Table of density of states near the Fermi level, surface energy and mean nearest-neighbour distance for films with (001) faces

Below are 9 films with (001) faces. For each, the density of states near the Fermi level, surface energy and mean nearest-neighbour distance are given. The values come from r2SCAN calculations in VASP 6.6.1.

```
crystal	crystal structure	film	DOS within 0.2 eV of the Fermi level (states/eV per atom)	surface energy (J/m²)	mean nearest-neighbour distance (Å)
YSe(001)	rock salt	8.5 Å	0.4	0.495	2.787
Ga2Cu(001)	P4/mmm	17.3 Å	0.4	1.109	2.565
ZrTiSi4(001)	C2/m	7.2 Å	0.4	1.604	2.478
GaP(001)	rock salt	5.1 Å	0.6	0.442	2.435
BeAu(001)	P2_13	7.0 Å	0.3	1.160	2.362
HfN(001)	rock salt	11.2 Å	0.3	1.636	2.212
TiC(001)	rock salt	10.7 Å	0.1	1.796	2.128
Zn2C(001)	P4_2/mnm	4.9 Å	0.5	1.747	1.926
CsO2(001)	I4/mmm	7.1 Å	2.4	0.133	1.853
```

The highest density of states near the Fermi level belongs to CsO2(001), at 2.4 states/eV per atom. The lowest density of states near the Fermi level belongs to TiC(001), at 0.1 states/eV per atom. In most cases a higher surface energy goes with a lower density of states near the Fermi level. This is a tendency, not a law. An exception: Zn2C(001) has a higher surface energy than BeAu(001) (1.747 J/m² against 1.160 J/m²). Its density of states near the Fermi level is higher all the same (0.5 states/eV per atom against 0.3 states/eV per atom).